We used VASP with PBE to calculate the density of states near the Fermi level and mean nearest-neighbour distance of 7 films that contain silicon. The table shows the values.

```
crystal          crystal structure                    film  DOS within 0.2 eV of the Fermi level (states/eV per atom)  mean nearest-neighbour distance (Å)
PdPtSi2(110)                Pmc2_1                   9.2 Å                                                       0.35                               2.4242
Co2NiSi6(10-10)              P-3m1                   9.8 Å                                                       0.44                               2.2982
CoPdSi2(100)                  P2_1                  13.9 Å                                                       0.49                               2.3843
CaYSi4(11-20)                    –   8 Å, Y at the surface                                                       0.50                               2.6077
ZrSi(100)                     Pnma                  14.0 Å                                                       0.54                               2.5888
ZrTiMo2Si4(100)                  –  8 Å, Zr at the surface                                                       0.62                               2.4667
TiSi(010)                        –  8 Å, Ti at the surface                                                       0.87                               2.6330
```

At 2.6330 Å, the mean nearest-neighbour distance of TiSi(010) is the largest in the set. The mean nearest-neighbour distance of Co2NiSi6(10-10) is the smallest, at 2.2982 Å. The mean nearest-neighbour distance tends to be larger in crystals whose density of states near the Fermi level is higher. For ZrTiMo2Si4(100) and CaYSi4(11-20) the order is not as expected. ZrTiMo2Si4(100) has a higher density of states near the Fermi level (0.62 states/eV per atom against 0.50 states/eV per atom) and a smaller mean nearest-neighbour distance (2.4667 Å against 2.6077 Å).